Computed band gap and mean nearest-neighbour distance, single layers that contain sulfur

Calculated band gap and mean nearest-neighbour distance for 10 single layers that contain sulfur are tabulated here. Method: PBEsol, program: GPAW.

```
crystal,band gap (eV),mean nearest-neighbour distance (Å)
Ge2Sb2S5,0.5,2.66
GeSn5Se3S3,1.0,2.59
Nb2Te2SeS,0.0,2.57
Nb4Se3S5,0.0,2.48
Ta2SeS3,0.0,2.48
TaS2,0.0,2.46
NbWSe2S2,0.0,2.45
Nb3WSe2S6,0.0,2.44
AlGa3In2Se4S2,1.9,2.43
CrGaS2Cl2,0.2,2.38
```

In this set, the band gap does not follow the mean nearest-neighbour distance in any clear way. The mean nearest-neighbour distance spans 2.38 Å (CrGaS2Cl2) to 2.66 Å (Ge2Sb2S5).